Maximum shift of a host atom and defect formation energy of point defects in crystals that contain cobalt

Calculated values of the maximum shift of a host atom and defect formation energy for 7 point defects in crystals that contain cobalt are summarized below. The calculations used PET-OMat-S as implemented in UPET 0.3.1.

| crystal | crystal structure | defect | max. shift of a host atom (Å) | defect formation energy (eV) |
|---|---|---|---|---|
| CoNiSi4 | R-3m | Si vacancy (10-fold site), cell of 23 atoms | 0.03 | 1.961 |
| Fe2CoNi | P4/mmm | Ni-on-Co antisite, cell of 32 atoms | 0.04 | 0.208 |
| Co2P | I4/mmm | P vacancy, +1.5% biaxial strain in the (001) plane, cell of 23 atoms | 0.04 | 3.875 |
| Al2Co | CdI2 type | H interstitial, cell of 28 atoms | 0.04 | 0.070 |
| CoSn2 | I4/mcm | Co vacancy, cell of 23 atoms | 0.04 | 0.289 |
| Co2Cu2SbAs | P4mm | Cu vacancy (next to 4 As, 4 Co and 1 Sb), cell of 23 atoms | 0.06 | 0.028 |
| CoNi2Si6 | Immm | Co interstitial, cell of 37 atoms | 2.66 | −0.099 |

The values of the defect formation energy span a range between the Co interstitial in CoNi2Si6, at −0.099 eV, and the P vacancy in Co2P, at 3.875 eV. Crystals with a higher defect formation energy tend to have a smaller maximum shift of a host atom, although the trend is not strict. Compared with the Si vacancy in CoNiSi4, the P vacancy in Co2P has a higher defect formation energy (3.875 eV versus 1.961 eV) but a maximum shift of a host atom that is larger (0.04 Å versus 0.03 Å), contrary to the general tendency. Each defect is neutral, and its energy is defined for atoms exchanged with the pure elements.